In this table you will find 13 point defects in crystals that contain zirconium. I computed their substitution energy and distance to the site's neighbours with r2SCAN, running VASP.

| crystal | crystal structure | defect | substitution energy (eV) | mean distance to neighbours (Å) |
|---|---|---|---|---|
| ZrNbF6 | Fm-3m | Sc-doped, cell of 32 atoms | −2.25 | 2.063 |
| Zr3Si3N8 | R3 | O-doped, cell of 28 atoms | −1.54 | 1.999 |
| ZrSnSe2S2 | Cc | Al-doped, cell of 24 atoms | −0.70 | 2.527 |
| Zr4Ni2N | Fd-3m | Sn-doped, cell of 28 atoms | −0.23 | 2.692 |
| ZrSe2 | Pca2_1 | Cl-doped, cell of 24 atoms | 0.07 | 2.833 |
| Zr3Sn | Pm-3n | Ge-doped, cell of 32 atoms | 0.10 | 3.076 |
| ZrAl2 | P6_3/mmc | Si-doped, cell of 36 atoms | 0.28 | 2.644 |
| ZrNi2Si2 | I4/mmm | Cu-doped, cell of 25 atoms | 0.74 | 2.304 |
| ZrB2 | P6/mmm | Ta-doped, cell of 24 atoms | 1.07 | 2.511 |
| ZrHf2N2 | R3m | C-doped, cell of 35 atoms | 1.70 | 2.277 |
| ZrC | rock salt | W-doped, cell of 32 atoms | 1.94 | 2.254 |
| ZrHfO4 | Pc | Y-doped, cell of 24 atoms | 2.69 | 2.273 |
| Zr4O | Pm-3m | S-doped, cell of 35 atoms | 2.77 | 2.470 |

At one end of the range in distance to the site's neighbours stands Ge-doped Zr3Sn with 3.076 Å, at the other O-doped Zr3Si3N8 with 1.999 Å. If there is a connection between distance to the site's neighbours and substitution energy in these crystals, the table does not show it clearly.

All defects here carry no charge. Their energies assume that atoms are exchanged with the pure elements.